**Crystals of space group Cm and their maximum zone-centre phonon frequency without LO shift and volume per atom**

The following table gives the maximum zone-centre phonon frequency without LO shift and volume per atom for 11 crystals of space group Cm. Every entry is the result of a MACE-MPA-0 calculation performed with MACE 0.3.16.

| crystal | max. phonon at Γ, no LO shift (cm⁻¹) | volume per atom (Å³) |
|---|---|---|
| TaVH | 1345 | 11.46 |
| YInB2N4 | 1222 | 12.62 |
| Al5BP3N3 | 721 | 13.89 |
| YSc2In2N5 | 552 | 12.77 |
| MgZn4O5 | 533 | 12.37 |
| Al3GaIn2P6 | 420 | 22.60 |
| MgZrS3 | 397 | 22.46 |
| Ti8Si5Ge3 | 392 | 15.27 |
| AlGa4InAs6 | 325 | 24.58 |
| GaIn5As3P3 | 314 | 27.12 |
| SnPb3TeSe3 | 116 | 31.62 |

I find that volume per atom and maximum zone-centre phonon frequency without LO shift tend to move in opposite directions: where the volume per atom is larger, the maximum zone-centre phonon frequency without LO shift is usually lower. A counterexample: Al5BP3N3 (volume per atom 13.89 Å³, maximum zone-centre phonon frequency without LO shift 721 cm⁻¹) and MgZn4O5 (volume per atom 12.37 Å³, maximum zone-centre phonon frequency without LO shift 533 cm⁻¹). The volume per atom of Al5BP3N3 is larger, yet its maximum zone-centre phonon frequency without LO shift is higher.